Table of crystals that contain phosphorus with bulk modulus, mean nearest-neighbour distance and Young's modulus

Each row of the table is one of 16 crystals that contain phosphorus. The columns give the bulk modulus, mean nearest-neighbour distance and Young's modulus. These are results of PET-MAD-S 1.6 calculations in UPET 0.3.1.

| crystal | structure | bulk modulus (GPa) | mean nearest-neighbour distance (Å) | Young's modulus (GPa) |
|---|---|---|---|---|
| Al5As2P3 | R3m | 74.8 | 2.39 | 111 |
| Ga3Sb2P | Imm2 | 56.5 | 2.47 | 89 |
| Cd2Ge2As3P | C2 | 63.6 | 2.44 | 78 |
| Hf2ZnGeP4 | I-4 | 64.0 | 2.43 | 34 |
| In3As2P | Cmc2_1 | 59.1 | 2.59 | 72 |
| AlGaIn3As2P3 | Cm | 64.9 | 2.44 | 88 |
| Al2B3As2P3 | Imm2 | 109.1 | 2.11 | 186 |
| GaIn5Sb3P3 | Pm | 53.2 | 2.59 | 66 |
| Ga4AsP3 | P-43m | 73.3 | 2.38 | 116 |
| B5As2P3 | C2 | 154.6 | 1.98 | 326 |
| B4P3N | P-43m | 189.8 | 1.80 | 401 |
| BaCaGa4P4 | P-3m1 | 62.0 | 2.56 | 119 |
| Hg2GeSnSb3P | P1 | 47.4 | 2.55 | 51 |
| Al4AsP3 | P-4m2 | 76.2 | 2.39 | 114 |
| ScAlP2 | P3m1 | 72.1 | 2.42 | 47 |
| In5As2P3 | Cm | 60.9 | 2.57 | 72 |

The bulk modulus and the mean nearest-neighbour distance tend to move in opposite directions. There may be exceptions. An exception is In3As2P. Its bulk modulus of 59.1 GPa is higher than the 47.4 GPa of Hg2GeSnSb3P. Its mean nearest-neighbour distance of 2.59 Å is larger than the 2.55 Å of Hg2GeSnSb3P. BaCaGa4P4 and Ga3Sb2P also depart from the tendency: BaCaGa4P4 has the higher bulk modulus (62.0 GPa against 56.5 GPa), yet its mean nearest-neighbour distance is larger (2.56 Å against 2.47 Å).

Whether all of these crystals can be made is not answered by such calculations. Some of them have only been studied on paper.